Electron affinity, ionisation energy and minimum direct gap of films that contain potassium from calculation

We calculated the electron affinity, ionisation energy and minimum direct gap of 6 films that contain potassium using LDA as implemented in GPAW, and the results are collected in the following table. The geometries were taken from earlier relaxations performed with PBE.

| crystal | crystal structure | film | electron affinity (eV) | ionisation energy (eV) | minimum direct gap (eV) |
|---|---|---|---|---|---|
| K2PtBr6(111) | Fm-3m | 18.3 Å | 5.35 | 6.447 | 1.1 |
| KSbS2(001) | C2/c | 14.8 Å | 3.71 | 5.014 | 1.3 |
| KNaCl2(11-20) | R-3m | 4.3 Å | 1.98 | 6.435 | 4.5 |
| KAlF4(100) | I-4m2 | 14.6 Å | 3.34 | 9.220 | 5.9 |
| KYF4(11-20) | – | 8 Å, K at the surface | 1.66 | 7.971 | 6.3 |
| CsKY2F8(11-20) | – | 8 Å, Cs at the surface | 1.39 | 7.692 | 6.3 |

In general, a larger minimum direct gap goes along with a smaller electron affinity in this set. For KAlF4(100) and KNaCl2(11-20) the tendency does not hold. With 5.9 eV, the minimum direct gap of KAlF4(100) is larger than the 4.5 eV of KNaCl2(11-20), yet its electron affinity, 3.34 eV, is larger than 1.98 eV.